Table of density, elastic constant C11, elastic constant C13 and elastic constant C44, crystals of space group P6_3mc

All values below are calculated results, not measurements: density, elastic constant C11, elastic constant C13 and elastic constant C44 of 14 crystals of space group P6_3mc, obtained with PET-OMat-S using UPET 0.3.1.

\begin{tabular}{lrrrr}
\hline
crystal & density (g/cm³) & C11 (GPa) & C13 (GPa) & C44 (GPa) \\
\hline
HfFe4Mo & 10.608 & 210.80 & 101 & 52 \\
HfTiC2 & 7.412 & 224.51 & 100 & 97 \\
TaAlC2 & 7.260 & 286.60 & 121 & 74 \\
AlGa2Bi3 & 6.489 & 63.34 & 18 & 17 \\
TiNbC2 & 5.310 & 225.79 & 86 & 86 \\
Ga4SbAs3 & 5.127 & 100.43 & 19 & 28 \\
AlGaInAs3 & 4.718 & 102.58 & 27 & 28 \\
ZrTiC2 & 4.716 & 221.55 & 94 & 89 \\
MoSi2C3 & 4.635 & 351.33 & 102 & 68 \\
NbAlC2 & 4.476 & 270.46 & 114 & 65 \\
Si2GeC3 & 4.135 & 435.09 & 49 & 143 \\
VAlC2 & 3.581 & 273.99 & 109 & 69 \\
Sc5C3N & 3.238 & 168.59 & 83 & 59 \\
KMgAs & 2.279 & 65.48 & 4 & 7 \\
\hline
\end{tabular}

Knowing the density of a crystal here tells you little about its elastic constant C13. In the series VAlC2 3.581 g/cm³, NbAlC2 4.476 g/cm³, TaAlC2 7.260 g/cm³, only one element changes, down a group, and density increases each time. Density ranges from 2.279 g/cm³ for KMgAs to 10.608 g/cm³ for HfFe4Mo. AlGaInAs3 and ZrTiC2 have nearly the same density (4.718 g/cm³ and 4.716 g/cm³) but clearly different elastic constant C13 (27 GPa and 94 GPa).